The table below lists the distance to the site's neighbours, change in volume per atom and density of states near the Fermi level of 12 boron-doped crystals, all calculated with PBEsol in the unnamed code.

```
crystal    crystal structure                     defect  mean distance to neighbours (Å)  change in volume (%)  DOS within 0.4 eV of the Fermi level (states/eV per atom)
WP                   WC type  B-doped, cell of 36 atoms                            2.366                -1.242                                                      0.396
SiGe6C                  P3m1  B-doped, cell of 32 atoms                            2.091                -3.655                                                      0.119
Nb4C3                   R-3m  B-doped, cell of 28 atoms                            2.258                 0.520                                                      0.392
HfNbCN                   R3m  B-doped, cell of 28 atoms                            2.255                 0.652                                                      0.314
Ni2SeS                 P-6m2  B-doped, cell of 36 atoms                            2.001                -1.297                                                      0.621
TaNbSi2C4               P3m1  B-doped, cell of 32 atoms                            1.777                -2.018                                                      0.344
WN                   WC type  B-doped, cell of 36 atoms                            2.194                 0.425                                                      0.468
Hf3CN2                  Immm  B-doped, cell of 30 atoms                            2.283                 0.721                                                      0.237
Zr2Hf2CN3                R3m  B-doped, cell of 32 atoms                            2.314                 1.200                                                      0.275
Mo3P2C                   R32  B-doped, cell of 24 atoms                            2.359                 0.562                                                      0.416
MoN                  WC type  B-doped, cell of 36 atoms                            2.190                 0.431                                                      0.504
Ge                   diamond  B-doped, cell of 54 atoms                            2.149                -1.963                                                      0.080
```

Comparing the density of states near the Fermi level with the change in volume per atom across the table reveals no consistent pattern. The highest density of states near the Fermi level in the table belongs to B-doped Ni2SeS (0.621 states/eV per atom), and the lowest to B-doped Ge (0.080 states/eV per atom).